## Maximum atomic spin moment and mean nearest-neighbour distance across crystals of four elements

For 9 crystals of four elements, I give the maximum atomic spin moment and mean nearest-neighbour distance below. These are calculated values, obtained with r2SCAN+D3(BJ) as implemented in the unnamed plane-wave code. The column for mean atomic mass is derived from each formula, not computed.

| crystal | max. spin moment of an atom (μB) | mean nearest-neighbour distance (Å) | mean atomic mass (u) |
|---|---|---|---|
| VPtSe3S (P3m1) | 1.4 | 2.47 | 85.8 |
| ZrHfV2Se8 (C2/m) | 1.5 | 2.56 | 83.6 |
| TaReW2S8 (P-6m2) | 0.5 | 2.41 | 82.6 |
| VW3Se2S6 (P3m1) | 0.9 | 2.41 | 79.4 |
| Ba2AlRuO6 (Fm-3m) | 1.7 | 2.12 | 49.9 |
| Sr3ZrRuO7 (I4mm) | 1.2 | 2.14 | 47.3 |
| NaTiWO4 (P3m1) | 0.4 | 2.06 | 45.5 |
| GaInCuO4 (R3m) | 0.7 | 1.96 | 44.6 |
| Ca2AlRuO6 (Fm-3m) | 1.7 | 2.03 | 30.4 |

Mean maximum atomic spin moment: 0.6 μB for the 3 crystals that contain tungsten, 1.4 μB for all others. The maximum atomic spin moment does not follow the mean nearest-neighbour distance in any clear way here.